The table lists the defect formation energy and maximum shift of a host atom of 13 aluminium interstitials, calculated with PET-OMat-S in UPET.

| crystal | crystal structure | defect | defect formation energy (eV) | max. shift of a host atom (Å) |
|---|---|---|---|---|
| AlAs | wurtzite | Al interstitial, cell of 49 atoms | 3.5 | 0.1 |
| AlGa2InSb4 | Pmm2 | Al interstitial, −2.25% biaxial strain in the (100) plane, cell of 33 atoms | 1.8 | 0.1 |
| GaAlP2 | Pmn2_1 | Al interstitial, cell of 33 atoms | 3.3 | 0.1 |
| AlN | wurtzite | Al interstitial, cell of 37 atoms | 8.6 | 1.9 |
| Al3InO6 | R-3 | Al interstitial, cell of 31 atoms | 2.5 | 1.3 |
| Al3AsP2 | Cm | Al interstitial, cell of 25 atoms | 3.4 | 0.2 |
| Al5InSb6 | Pm | Al interstitial, cell of 25 atoms | 1.9 | 0.2 |
| ScAlN2 | P3m1 | Al interstitial, cell of 37 atoms | 4.5 | 1.5 |
| AlP | zinc blende | Al interstitial, cell of 33 atoms | 4.6 | 0.1 |
| Al | P6_3/mmc | Al interstitial, cell of 49 atoms | 2.6 | 1.2 |
| GaAlN2 | Cm | Al interstitial, cell of 37 atoms | 6.4 | 1.1 |
| Al4AsP3 | R3m | Al interstitial, cell of 49 atoms | 3.2 | 0.2 |
| AlGa2P3 | P3m1 | Al interstitial, cell of 25 atoms | 2.8 | 2.2 |

Averaged over the 3 crystals that contain nitrogen, the maximum shift of a host atom was 1.5 Å. The remaining crystals averaged 0.6 Å. Within this set of crystals, the defect formation energy showed no clear dependence on the maximum shift of a host atom.

Neutral defects were assumed throughout. Atoms added or removed were exchanged with the pure elements when computing defect energies.